**Band gaps in a set of crystals of three elements**

This table collects PBE+D4+U results for the band gaps of 8 crystals of three elements. I performed the calculations with VASP 6.6.1. The geometries come from an earlier relaxation with PBEsol, not from the method used for the properties. I list the mean atomic mass for reference. It follows from the chemical formula rather than from the calculations.

| crystal | structure | mean atomic mass (u) | band gap (eV) |
|---|---|---|---|
| Mg4ZnO5 | Immm | 24 | 3.75 |
| LaZn3Si2 | P6/mmm | 65 | 0.00 |
| AlCuO2 | P6_3/mmc | 31 | 2.32 |
| Zn4S3O | P-43m | 47 | 1.57 |
| Ga2Cu4O7 | P6_3/mmc | 39 | 0.00 |
| Zn4SeS3 | P-43m | 55 | 2.37 |
| Mg4Ga2O7 | P6_3/mmc | 27 | 2.67 |
| Ga2Cd4O7 | P6_3/mmc | 54 | 0.00 |

In general, the mean atomic mass is lower where the band gap is larger, although the trend is not strict. An exception is found for Zn4SeS3 and Ga2Cu4O7: the band gap of Zn4SeS3 is larger (2.37 eV against 0.00 eV), yet its mean atomic mass is higher (55 u against 39 u).